## Table of band gap and formation energy for crystals of space group R3 that contain antimony

Using GPAW 26.7.0 with PBE, we calculated the band gap and formation energy for 14 crystals of space group R3 that contain antimony. The table shows what came out. We list the mean atomic mass for reference. It is worked out from the formula, not from the calculations.

```
crystal         band gap (eV)  formation energy (eV/atom)  mean atomic mass (u)
Pt4Bi7Sb                  0.0                     -0.2639                   197
PdPt3BiSb7                0.0                     -0.3972                   146
AlIn6Sb7                  0.0                     -0.1387                   112
AlGa6Sb7                  0.0                     -0.1739                    93
AlB6Sb7                   0.8                      0.3543                    67
NaTa2Ag3Sb2O12            1.8                     -1.5887                    57
LaRu2SbO6                 0.0                     -1.4825                    56
Mn2BiSbO6                 0.0                     -1.3656                    54
Cr2BiSbO6                 0.3                     -1.3724                    53
Na3Ta2AgSb2O12            2.1                     -1.9226                    49
Na2BiSbO6                 1.6                     -1.3933                    47
LaFe2SbO6                 0.0                     -1.7334                    47
MnFeSb2O6                 0.0                     -1.2727                    45
LaAl2SbO6                 3.3                     -2.6117                    41
```

AlB6Sb7 has the highest formation energy here, 0.3543 eV/atom, while LaAl2SbO6 has the lowest formation energy, -2.6117 eV/atom. On the whole, the formation energy goes up with the mean atomic mass: where the mean atomic mass is higher, the formation energy tends to be higher too.

The tendency does not hold everywhere. Compare NaTa2Ag3Sb2O12 and MnFeSb2O6: the mean atomic mass is 57 u for NaTa2Ag3Sb2O12 and 45 u for MnFeSb2O6, while the formation energy is -1.5887 eV/atom for NaTa2Ag3Sb2O12 and -1.2727 eV/atom for MnFeSb2O6, so the formation energy of NaTa2Ag3Sb2O12 is lower. If we split the table, the 9 crystals that contain oxygen come to a mean formation energy of -1.6381 eV/atom, compared with -0.1239 eV/atom for the others.